**Worked example: maximum shift of a host atom, defect formation energy and outward shift of the neighbours of titanium vacancies**

The table below lists the maximum shift of a host atom, defect formation energy and outward shift of the neighbours of 16 titanium vacancies, all calculated with LDA in CP2K.

| crystal | crystal structure | defect | max. shift of a host atom (Å) | defect formation energy (eV) | mean outward shift of neighbours (Å) |
|---|---|---|---|---|---|
| TiSnSe2S2 | P3m1 | Ti vacancy, cell of 23 atoms | 1.16 | 5.44 | 0.2 |
| Ti5CN4 | C2/m | Ti vacancy (next to 6 N), cell of 29 atoms | 0.11 | 4.38 | 0.1 |
| ZrTiSe2S2 | P-3m1 | Ti vacancy, cell of 23 atoms | 0.11 | 7.27 | 0.1 |
| Ti4CN3 | Pm-3m | Ti vacancy (next to 2 C and 4 N), cell of 31 atoms | 0.07 | 5.63 | 0.0 |
| TiSeS | P3m1 | Ti vacancy, cell of 26 atoms | 0.11 | 6.19 | 0.0 |
| TiSnTe2S2 | P3m1 | Ti vacancy, cell of 23 atoms | 0.29 | 4.14 | 0.0 |
| TiMoTe2Se2 | P-6m2 | Ti vacancy, cell of 23 atoms | 0.04 | 2.25 | 0.0 |
| TiMoSe4 | P-6m2 | Ti vacancy, cell of 23 atoms | 0.06 | 4.82 | 0.0 |
| TiS2 | CdI2 type | Ti vacancy, +3% biaxial strain in the (0001) plane, cell of 26 atoms | 0.11 | 2.80 | 0.0 |
| TiSb2 | I4/mcm | Ti vacancy, cell of 23 atoms | 0.07 | 2.13 | 0.0 |
| TiSe2 | CdI2 type | Ti vacancy, cell of 26 atoms | 0.05 | 5.65 | 0.0 |
| TiAl4Cu | I-4m2 | Ti vacancy, cell of 23 atoms | 0.09 | 1.76 | 0.0 |
| TiVS4 | P-3m1 | Ti vacancy, −2.4% biaxial strain in the (0001) plane, cell of 23 atoms | 0.05 | 7.09 | 0.0 |
| TiO2 | Fd-3m | Ti vacancy, cell of 23 atoms | 0.07 | 8.53 | -0.1 |
| TiSnSe4 | P-3m1 | Ti vacancy, cell of 23 atoms | 0.64 | 5.17 | -0.1 |
| Ti2SeS3 | P3m1 | Ti vacancy (next to 6 S), cell of 23 atoms | 0.46 | 5.73 | -0.4 |

The defect formation energy does not follow the outward shift of the neighbours in any obvious way here. No crystal in the table exceeds the defect formation energy of the Ti vacancy in TiO2, which is 8.53 eV, and none falls below that of the Ti vacancy in TiAl4Cu, which is 1.76 eV.